Computed density of states near the Fermi level and net spin moment per atom for crystals that contain oxygen

I calculated the density of states near the Fermi level and net spin moment per atom of 11 crystals that contain oxygen with optB88-vdW, running SIESTA 5.4.2, and set out the values in the table below. The geometries come from an earlier relaxation with r2SCAN.

```
crystal    structure  DOS within 0.2 eV of the Fermi level (states/eV per atom)  net moment per atom (μB)
NiBiO3           R3m                                                      0.394                     0.051
LiLaRu2O6       Imm2                                                      0.757                     0.230
CoBiO3           R3m                                                      0.723                     0.287
BaSrRu2O6       Imm2                                                      0.589                     0.299
NaLaRu2O6       Imm2                                                      0.633                     0.327
KLaRu2O6        Imm2                                                      0.531                     0.354
FePbO2          Cmcm                                                      0.816                     0.585
MnPbO2          Cmcm                                                      0.158                     0.765
V2O3            R-3c                                                      0.892                     0.773
MnBiO3           R3m                                                      0.129                     0.800
BiFeO3           R3m                                                      0.731                     0.881
```

Of the crystals in the table, V2O3 has the highest density of states near the Fermi level, 0.892 states/eV per atom, and MnBiO3 the lowest, 0.129 states/eV per atom. The density of states near the Fermi level gives little indication of the net spin moment per atom here. The two do not appear to be related in any clear way.